Oxygen vacancies compared by outward shift of the neighbours, defect formation energy, gap between filled and empty levels and maximum shift of a host atom

The table lists outward shift of the neighbours, defect formation energy, gap between filled and empty levels and maximum shift of a host atom for 11 oxygen vacancies. All values were calculated with PBEsol in VASP.

```json
[
  {"crystal": "NbAlPb2O6", "crystal structure": "P4/mmm", "defect": "O vacancy (next to 1 Al and 1 Nb), cell of 29 atoms", "mean outward shift of neighbours (Å)": 0.09, "defect formation energy (eV)": 5.2, "gap between filled and empty levels (eV)": 0.00, "max. shift of a host atom (Å)": 0.125},
  {"crystal": "LaYTa2O8", "crystal structure": "C2", "defect": "O vacancy (site 1 of 4), cell of 23 atoms", "mean outward shift of neighbours (Å)": 0.03, "defect formation energy (eV)": 6.1, "gap between filled and empty levels (eV)": 1.25, "max. shift of a host atom (Å)": 0.168},
  {"crystal": "La5YO9", "crystal structure": "Cm", "defect": "O vacancy (site 9 of 9), cell of 29 atoms", "mean outward shift of neighbours (Å)": 0.01, "defect formation energy (eV)": 6.5, "gap between filled and empty levels (eV)": 0.49, "max. shift of a host atom (Å)": 0.073},
  {"crystal": "YTaO4", "crystal structure": "P2/c", "defect": "O vacancy (4-fold site), cell of 23 atoms", "mean outward shift of neighbours (Å)": -0.03, "defect formation energy (eV)": 6.1, "gap between filled and empty levels (eV)": 1.16, "max. shift of a host atom (Å)": 0.108},
  {"crystal": "MgZn2O3", "crystal structure": "Pmm2", "defect": "O vacancy (site 4 of 4), cell of 23 atoms", "mean outward shift of neighbours (Å)": -0.09, "defect formation energy (eV)": 4.9, "gap between filled and empty levels (eV)": 1.03, "max. shift of a host atom (Å)": 0.208},
  {"crystal": "SnSiO4", "crystal structure": "Cmmm", "defect": "O vacancy (next to 1 Si and 2 Sn), +1.5% biaxial strain in the (001) plane, cell of 23 atoms", "mean outward shift of neighbours (Å)": -0.10, "defect formation energy (eV)": 3.7, "gap between filled and empty levels (eV)": 2.15, "max. shift of a host atom (Å)": 0.219},
  {"crystal": "CuCrO2", "crystal structure": "C2/m", "defect": "O vacancy, cell of 31 atoms", "mean outward shift of neighbours (Å)": -0.12, "defect formation energy (eV)": 4.6, "gap between filled and empty levels (eV)": 0.80, "max. shift of a host atom (Å)": 0.290},
  {"crystal": "MgZn5O6", "crystal structure": "R3", "defect": "O vacancy (site 4 of 4), cell of 23 atoms", "mean outward shift of neighbours (Å)": -0.20, "defect formation energy (eV)": 3.9, "gap between filled and empty levels (eV)": 1.41, "max. shift of a host atom (Å)": 0.268},
  {"crystal": "CoAgO2", "crystal structure": "R-3m", "defect": "O vacancy, cell of 27 atoms", "mean outward shift of neighbours (Å)": -0.21, "defect formation energy (eV)": 3.0, "gap between filled and empty levels (eV)": 0.43, "max. shift of a host atom (Å)": 0.648},
  {"crystal": "Al2SiO5", "crystal structure": "Pnma", "defect": "O vacancy (next to 1 Si), cell of 31 atoms", "mean outward shift of neighbours (Å)": -0.25, "defect formation energy (eV)": 6.3, "gap between filled and empty levels (eV)": 3.73, "max. shift of a host atom (Å)": 0.253},
  {"crystal": "ZrHfTiGeO8", "crystal structure": "I-4", "defect": "O vacancy (next to 1 Ge), cell of 23 atoms", "mean outward shift of neighbours (Å)": -0.32, "defect formation energy (eV)": 4.0, "gap between filled and empty levels (eV)": 2.06, "max. shift of a host atom (Å)": 0.323}
]
```

- The maximum shift of a host atom and the outward shift of the neighbours tend to move in opposite directions. Crystals with a larger maximum shift of a host atom mostly have a smaller outward shift of the neighbours.
- The trend fails for the O vacancy in NbAlPb2O6 and the O vacancy in La5YO9. By maximum shift of a host atom, the O vacancy in NbAlPb2O6 is ahead: 0.125 Å against 0.073 Å. By outward shift of the neighbours, the result is larger for the O vacancy in NbAlPb2O6: 0.09 Å against 0.01 Å.
- Another departure involves the O vacancy in LaYTa2O8 and the O vacancy in YTaO4. With 0.168 Å, the O vacancy in LaYTa2O8 exceeds the 0.108 Å of the O vacancy in YTaO4 in maximum shift of a host atom. The outward shift of the neighbours of the O vacancy in LaYTa2O8 still does not follow. At 0.03 Å, it is larger than the −0.03 Å of the O vacancy in YTaO4.
- The maximum shift of a host atom spans from 0.073 Å for the O vacancy in La5YO9 to 0.648 Å for the O vacancy in CoAgO2.
- Mean maximum shift of a host atom: 0.116 Å for the 3 crystals that contain yttrium, 0.292 Å for all others.

Defects are treated as neutral. The reference for exchanged atoms is the pure elements.